**Calculated mean nearest-neighbour distance and elastic constant C44 for crystals of space group P-3m1**

The table below covers 15 crystals of space group P-3m1. The mean nearest-neighbour distance and elastic constant C44 in it were calculated with PET-OMAD-S, using UPET.

| crystal | mean nearest-neighbour distance (Å) | C44 (GPa) |
|---|---|---|
| SrHg2As2 | 2.7896 | 10.22 |
| HfTaAlC | 2.3646 | 116.58 |
| BaMg2P2 | 2.7491 | 44.48 |
| SrSi2Sn2 | 2.8044 | 37.69 |
| MgPb2Se3 | 2.8981 | 39.11 |
| Sn6SeS5 | 2.8796 | 47.05 |
| In3Cu2 | 2.7054 | 11.28 |
| KAu3Se2 | 2.6401 | 11.10 |
| Al3AsP2 | 2.5231 | 63.29 |
| Ti3Mo3C2O4 | 2.1587 | 114.38 |
| CdPb2Se3 | 2.9350 | 29.11 |
| HfMo2N3 | 2.1674 | 162.72 |
| AgPt | 2.7624 | 36.50 |
| ScIn2N3 | 2.2829 | 86.89 |
| HgPb2Te3 | 3.1219 | 2.81 |

Now compare mean nearest-neighbour distance with elastic constant C44: crystals with a larger mean nearest-neighbour distance mostly have a lower elastic constant C44. If you compare Sn6SeS5 with KAu3Se2, it goes against the trend. Sn6SeS5 has the larger mean nearest-neighbour distance (2.8796 Å against 2.6401 Å), and still its elastic constant C44 (47.05 GPa) is higher than that of KAu3Se2 (11.10 GPa). Among these crystals, HgPb2Te3 has the largest mean nearest-neighbour distance, 3.1219 Å, while Ti3Mo3C2O4 has the smallest, 2.1587 Å.